Using HSE06@PBE in GPAW, we calculate the band gap, ionisation energy and electron affinity for each of 11 sheets that contain hydrogen. The table shows the values. A relaxation with PBE+D3(BJ) provides the crystal structures for these calculations.

```
crystal           form  band gap (eV)  ionisation energy (eV)  electron affinity (eV)
CaCdH4O4      3 layers           4.33                   5.887                     1.6
MgH2O2        5 layers           5.02                   5.871                     0.9
H3OF          2 layers           9.12                  10.675                     1.5
CaHBr         2 layers           5.53                   7.526                     2.0
SrH4O3        2 layers           5.82                   7.683                     1.9
ZrP2H2O6  single layer           6.42                   7.892                     1.5
MgZnH4O4  single layer           4.36                   5.516                     1.2
LiPH2O2   single layer           6.81                   7.491                     0.7
AlHO2     single layer           5.89                   7.006                     1.1
Mg4H2O5       2 layers           4.17                   4.983                     0.8
CaH2O2    single layer           5.34                   6.326                     1.0
```

The band gap tends to rise with the ionisation energy: where the ionisation energy is higher, the band gap is mostly larger too. CaHBr and AlHO2 go against this tendency. The ionisation energy of CaHBr is higher (7.526 eV against 7.006 eV), yet its band gap is smaller (5.53 eV against 5.89 eV). The 3 crystals that contain magnesium have a mean band gap of 4.52 eV, the others one of 6.16 eV.